The table below lists the energy above the bulk, layer spacing and mean nearest-neighbour distance of 9 sheets that contain tellurium, all calculated with PET-OMAD-S+D3(BJ) in UPET.

| crystal | form | energy above the bulk (J/m²) | layer spacing (Å) | mean nearest-neighbour distance (Å) |
|---|---|---|---|---|
| TaIrTe4 | 2 layers | 1.01 | 6.314 | 2.6894 |
| WTeS | 3 layers | 0.96 | 6.327 | 2.5039 |
| Mo5Te3Se7 | 2 layers | 0.91 | 6.396 | 2.5414 |
| WTeSe | 3 layers | 1.07 | 6.469 | 2.5820 |
| Bi2TeSeS | 2 layers | 0.65 | 9.308 | 2.8609 |
| BiSbTeSe2 | 2 layers | 0.70 | 9.360 | 2.8514 |
| BiSb3Te2Se4 | 2 layers | 0.72 | 9.363 | 2.8282 |
| Bi2TeSe2 | 2 layers | 0.68 | 9.417 | 2.9078 |
| Bi4Te3S3 | 2 layers | 0.59 | 9.873 | 2.8263 |

As a rough rule in this table, the energy above the bulk is lower for crystals whose mean nearest-neighbour distance is larger, although not every pair follows it. This does not hold for TaIrTe4 and Mo5Te3Se7: the mean nearest-neighbour distance of TaIrTe4 is larger (2.6894 Å compared with 2.5414 Å), but its energy above the bulk is higher, 1.01 J/m² against 0.91 J/m². WTeSe and WTeS also go against the trend: WTeSe has the larger mean nearest-neighbour distance (2.5820 Å against 2.5039 Å), yet its energy above the bulk is higher, at 1.07 J/m² compared with 0.96 J/m² for WTeS. The mean nearest-neighbour distance spans from 2.5039 Å for WTeS up to 2.9078 Å for Bi2TeSe2.